Below you will find 6 crystals that contain indium, each with its elastic constant C11, Debye temperature, volume per atom and shear modulus. These numbers were calculated, not measured: the method is rev-vdW-DF2, and the program is CP2K 2026.2.

```
crystal   structure  C11 (GPa)  elastic Debye temperature (K)  volume per atom (Å³)  shear modulus (GPa)
Sc3InC        Pm-3m      221.2                            527                 18.57                 84.7
Ti3InC        Pm-3m      297.7                            521                 15.18                 90.1
In3AsP2       I-4m2       98.4                            260                 27.41                 27.1
LaIn3    Cu3Au type       86.7                            217                 27.35                 28.6
LuIn3    Cu3Au type       84.8                            190                 24.01                 24.4
Ta3InC        Pm-3m      203.8                             58                 16.25                  2.6
```

Of all the crystals in the table, In3AsP2 has the largest volume per atom, 27.41 Å³, and Ti3InC has the smallest, 15.18 Å³. There is a tendency here: a higher elastic constant C11 usually goes along with a smaller volume per atom. Here is one case that does not fit: the elastic constant C11 is 98.4 GPa for In3AsP2 and 84.8 GPa for LuIn3, while the volume per atom is 27.41 Å³ for In3AsP2 and 24.01 Å³ for LuIn3, so In3AsP2 has the larger volume per atom of the two. The crystals that contain carbon, 3 in all, have a mean volume per atom of 16.67 Å³, while the other crystals have a mean of 26.26 Å³.